**Distance to the site's neighbours, substitution energy and change in volume per atom calculated for germanium-doped crystals that contain selenium**

Calculations with PBE, run in VASP 6.6.1, gave the distance to the site's neighbours, substitution energy and change in volume per atom of 9 germanium-doped crystals that contain selenium, which are listed in the table.

```
crystal     crystal structure                                                               defect  mean distance to neighbours (Å)  substitution energy (eV)  change in volume (%)
ScBSe3                  I-4m2  Ge-doped, −1.5% biaxial strain in the (001) plane, cell of 25 atoms                             2.49                     -1.09                  2.40
Cu3AsSe4                I-42m                                           Ge-doped, cell of 32 atoms                             2.45                     -0.87                 -0.53
Cu2HgSiSe4                I-4                                           Ge-doped, cell of 32 atoms                             2.46                      0.28                  0.91
Na3PSe4               P-42_1c                                           Ge-doped, cell of 32 atoms                             2.39                      0.29                  0.03
Cu2ZnSnSe4              I-42m                                           Ge-doped, cell of 32 atoms                             2.48                      0.30                 -1.45
Ag3SbSe3                  R3c                                           Ge-doped, cell of 28 atoms                             2.56                      0.41                 -2.09
GaInCu2Se4                I-4                                           Ge-doped, cell of 32 atoms                             2.59                      1.31                  0.92
GaCuSe2                 I-42d                                           Ge-doped, cell of 32 atoms                             2.58                      1.37                  1.06
ZnAl2Se4                  I-4                                           Ge-doped, cell of 35 atoms                             2.57                      2.34                  0.80
```

The substitution energy ranged from -1.09 eV for Ge-doped ScBSe3 to 2.34 eV for Ge-doped ZnAl2Se4, so these two crystals had the lowest and the highest substitution energy in the set. Crystals with a larger distance to the site's neighbours mostly had a higher substitution energy as well. Comparing Ge-doped ScBSe3 with Ge-doped Na3PSe4 went against the tendency: the distance to the site's neighbours of Ge-doped ScBSe3 was larger (2.49 Å against 2.39 Å), yet its substitution energy was lower (-1.09 eV against 0.29 eV).

The defect energies were for neutral defects, with atoms added or removed by exchange with the pure elements.